## Crystals that contain gold: calculated Drude plasma energy and density of states near the Fermi level

This table collects the calculated Drude plasma energy and density of states near the Fermi level of 8 crystals that contain gold. The unnamed code serves for all calculations, which use PBEsol.

| crystal | Drude plasma energy (eV) | DOS within 0.2 eV of the Fermi level (states/eV per atom) |
|---|---|---|
| AgAu3 (Cu3Au type) | 7.95 | 0.263 |
| In4AuPd (P4/mmm) | 7.41 | 0.330 |
| Au3Pd (Cu3Au type) | 7.27 | 0.329 |
| Au3Pd (I4/mmm) | 7.19 | 0.328 |
| InCu4Au (F-43m) | 6.93 | 0.378 |
| CuAuPd2Sn (P3m1) | 6.25 | 0.442 |
| LuAu2 (cubic Laves) | 5.48 | 0.785 |
| MgAu2 (cubic Laves) | 5.16 | 0.420 |

The density of states near the Fermi level and the Drude plasma energy run in opposite directions: where the density of states near the Fermi level is higher, the Drude plasma energy is usually lower. The trend does not hold for In4AuPd and Au3Pd (I4/mmm). Although the density of states near the Fermi level of In4AuPd is higher (0.330 states/eV per atom against 0.328 states/eV per atom), its Drude plasma energy is higher (7.41 eV against 7.19 eV). LuAu2 has the highest density of states near the Fermi level in the table (0.785 states/eV per atom), and AgAu3 has the lowest density of states near the Fermi level (0.263 states/eV per atom).